# Density of states near the Fermi level and mean nearest-neighbour distance of films with (111) faces

In the table, 18 films with (111) faces are given with their density of states near the Fermi level and mean nearest-neighbour distance, which were obtained from PBEsol calculations in the unnamed code.

```
crystal         crystal structure                     film  DOS within 0.2 eV of the Fermi level (states/eV per atom)  mean nearest-neighbour distance (Å)
Ac3La(111)                      –   9 Å, Ac at the surface                                                      1.921                                 3.73
Sn(111)                       fcc                   11.2 Å                                                      0.550                                 3.28
Th2In3Pb3(111)                  –  11 Å, In at the surface                                                      0.750                                 3.26
Th2Sn3Pb3(111)                  –  11 Å, Sn at the surface                                                      0.848                                 3.25
AcLaAg2(111)                    –   9 Å, Ag at the surface                                                      1.441                                 3.19
AuSn2(111)               fluorite                   11.6 Å                                                      0.419                                 2.86
ScAl3(111)             Cu3Au type                   11.8 Å                                                      0.481                                 2.84
Ti3Au(111)             Cu3Au type                    9.3 Å                                                      1.620                                 2.80
NbCd3(111)             Cu3Au type                    4.9 Å                                                      1.075                                 2.80
Rb2SbCl6(111)                   –  12 Å, Rb at the surface                                                      0.375                                 2.72
TiGa3(111)             Cu3Au type                   11.4 Å                                                      0.325                                 2.69
Ga3Au2Sn(111)                   –  14 Å, Sn at the surface                                                      0.332                                 2.65
TiPt3(111)                      –   9 Å, Pt at the surface                                                      0.502                                 2.63
Ti2Pd3Pt3(111)                  –   9 Å, Pd at the surface                                                      0.673                                 2.60
W(111)                        bcc                   10.0 Å                                                      0.608                                 2.59
TiCo3(111)                      –   8 Å, Co at the surface                                                      1.064                                 2.45
Sc6In2O(111)                Fm-3m                   10.3 Å                                                      1.292                                 2.40
CoSi2(111)               fluorite                   12.3 Å                                                      0.517                                 2.28
```

Of all crystals in the table, TiGa3(111) has the lowest density of states near the Fermi level (0.325 states/eV per atom) and Ac3La(111) the highest (1.921 states/eV per atom). In this table, density of states near the Fermi level and mean nearest-neighbour distance do not appear to be related in any clear way.